Effective hole mass, formation energy and effective electron mass of crystals that contain tin

For 9 crystals that contain tin, the effective hole mass, formation energy and effective electron mass given below were obtained from rev-vdW-DF2 calculations performed with VASP 6.6.1.

| crystal | hole mass (mₑ) | formation energy (eV/atom) | electron mass (mₑ) |
|---|---|---|---|
| CaSnCl4 (P4/nmm) | 1.5 | -1.691 | 0.628 |
| HfSnS4 (P3m1) | 0.9 | -1.117 | 0.560 |
| HfPt2SnS8 (P2/m) | 0.7 | -0.763 | 0.458 |
| ZrSn3Se4S4 (P-3m1) | 0.6 | -0.711 | 0.431 |
| ZnSn5O6 (P4mm) | 1.2 | -1.390 | 0.406 |
| Ge3SnSe3S (Pm) | 0.3 | -0.329 | 0.373 |
| Ge3SnTeSe2S (Pm) | 0.4 | -0.277 | 0.243 |
| Ge3SnSe4 (P-1) | 0.3 | -0.299 | 0.220 |
| Sn4Te3S (Cmc2_1) | 0.3 | -0.339 | 0.177 |

The formation energy ranges from -1.691 eV/atom for CaSnCl4 to -0.277 eV/atom for Ge3SnTeSe2S. In general, a higher formation energy is accompanied by a smaller effective hole mass. Not all crystals follow this pattern. The formation energy is higher for Ge3SnTeSe2S (-0.277 eV/atom) than for Ge3SnSe3S (-0.329 eV/atom), whereas the effective hole mass of Ge3SnTeSe2S (0.4 mₑ) is larger than that of Ge3SnSe3S (0.3 mₑ). Separating the 3 crystals that contain germanium from the others gives mean values of the formation energy of -0.302 eV/atom and -1.002 eV/atom, respectively.